Crystals that contain tantalum: phonon-limited resistivity at 300 K and Poisson's ratio

Values of phonon-limited resistivity at 300 K and Poisson's ratio for 8 crystals that contain tantalum. They were calculated in the unnamed code with PBEsol.

| crystal | structure | resistivity from phonons at 300 K (μΩ cm) | Poisson's ratio |
|---|---|---|---|
| Ta3Nb | Fm-3m | 13.54 | 0.3590 |
| TaPt | P4/nmm | 15.43 | 0.3432 |
| TaRh | P4/mmm | 12.52 | 0.3375 |
| TaNi | P4/nmm | 14.70 | 0.3324 |
| TaNi2Si2 | I4/mmm | 26.20 | 0.3296 |
| TaIr | P4/mmm | 14.06 | 0.3210 |
| TaPt | P4/mmm | 10.07 | 0.2931 |
| TaNb2CN2 | Amm2 | 22.67 | 0.2396 |

The Poisson's ratio of Ta3Nb is 0.3590, the highest here. The Poisson's ratio of TaNb2CN2 is 0.2396, the lowest here. In this table, phonon-limited resistivity at 300 K and Poisson's ratio show no clear relation.